These are my PBEsol results from VASP for 13 crystals that contain lithium, listing the elastic constant C12, effective hole mass and Debye temperature of each.

```
crystal                    C12 (GPa)  hole mass (mₑ)  elastic Debye temperature (K)
LiBeSb (P4/nmm)                    8             0.2                            294
LiIn3P2Te2 (P-4m2)                18             0.2                            200
CaLiH3 (cubic perovskite)          8             0.3                            871
Li2Be2SbAs (P-6m2)                50             0.3                            373
BaLiH3 (cubic perovskite)         15             0.3                            465
Li2Te (antifluorite)              17             0.5                            271
Li2ZrN2 (P-3m1)                   69             0.5                            791
LiMg2AlSe4 (I-42m)                34             0.6                            249
BaLi4Se2I2 (P4/mmm)               22             0.7                            175
LiYS2 (R-3m)                      33             0.9                            380
Li7VO6 (R3)                       77             1.1                            708
Li2TiWO6 (R3)                    103             1.7                            437
Li8SnO6 (P6_3cm)                  55             2.0                            582
```

I get a mean effective hole mass of 1.6 mₑ for the 3 crystals that contain oxygen and 0.5 mₑ for all others. As a rough trend, the entries with a higher elastic constant C12 also have a larger effective hole mass.

It doesn't hold for every pair. For Li2ZrN2 I get an elastic constant C12 of 69 GPa and an effective hole mass of 0.5 mₑ, for LiYS2 an elastic constant C12 of 33 GPa and an effective hole mass of 0.9 mₑ, so Li2ZrN2 has the higher elastic constant C12 but its effective hole mass is smaller. Another exception is Li2Be2SbAs: its elastic constant C12 is higher than that of BaLi4Se2I2 (50 GPa against 22 GPa), yet its effective hole mass is smaller (0.3 mₑ against 0.7 mₑ).